All entries in the table come from MACE-MPA-0 calculations in MACE 0.3.16 and give the formation energy, elastic constant C11, elastic constant C44 and elastic constant C12 of 11 crystals of two elements.

```
crystal	structure	formation energy (eV/atom)	C11 (GPa)	C44 (GPa)	C12 (GPa)
HfN	rock salt	-1.8166	506	108.0	172.24
BeSe	wurtzite	-0.7987	147	39.1	57.81
NbIr3	Cu3Au type	-0.5895	607	223.5	258.98
Co2P	antifluorite	-0.5578	383	84.1	120.11
CoSi	CsCl type	-0.4370	298	116.7	246.39
VMn3	Cu3Au type	-0.0333	97	84.9	140.07
InSn	CsCl type	0.0360	39	11.0	42.20
Ge2Sn	P3m1	0.0404	93	21.3	42.55
Si5Sn	P3m1	0.0985	127	30.8	50.90
Nb2Hg	P6_3/mmc	0.2388	218	33.3	163.70
NbCu	WC type	0.3069	150	20.6	198.74
```

The formation energy is usually lower where the elastic constant C44 is higher. CoSi runs against this trend: its elastic constant C44 is higher than that of BeSe (116.7 GPa against 39.1 GPa), yet its formation energy is higher (-0.4370 eV/atom against -0.7987 eV/atom). The same kind of exception is seen for Nb2Hg relative to InSn. The elastic constant C44 of Nb2Hg is higher at 33.3 GPa versus 11.0 GPa, yet its formation energy of 0.2388 eV/atom is higher than the 0.0360 eV/atom found for InSn. The formation energy is highest for NbCu, at 0.3069 eV/atom, and lowest for HfN, at -1.8166 eV/atom.